Minimum direct gap and mean nearest-neighbour distance for a set of films with (100) faces that contain oxygen

The table below lists the minimum direct gap and mean nearest-neighbour distance of 9 films with (100) faces that contain oxygen. I calculated all values with LDA in Quantum ESPRESSO.

```
crystal,crystal structure,film,minimum direct gap (eV),mean nearest-neighbour distance (Å)
HfTiO4(100),P-42_1m,7.0 Å,2.757,1.8871
ZrTiO4(100),P2_1,9.7 Å,2.515,1.9306
Ga2O3(100),C2/m,11.8 Å,2.384,1.8510
Li2HfO3(100),C2/m,4.7 Å,4.587,2.0656
ZnO(100),P4_2/mnm,11.1 Å,1.034,1.8800
SiGeO4(100),Pmn2_1,6.9 Å,1.239,1.7477
Ga3InO6(100),–,"12 Å, In at the surface",2.237,1.8629
Zr2Hf3O10(100),–,"9 Å, Zr at the surface",2.995,2.0472
HfO2(100),–,"9 Å, Hf at the surface",3.259,2.0399
```

A larger mean nearest-neighbour distance tends to come with a larger minimum direct gap here, although the pattern is not strict. Compare ZnO(100) with Ga2O3(100): with mean nearest-neighbour distance values of 1.8800 Å and 1.8510 Å, the mean nearest-neighbour distance of ZnO(100) is larger. Its minimum direct gap, however, is smaller, at 1.034 eV against 2.384 eV.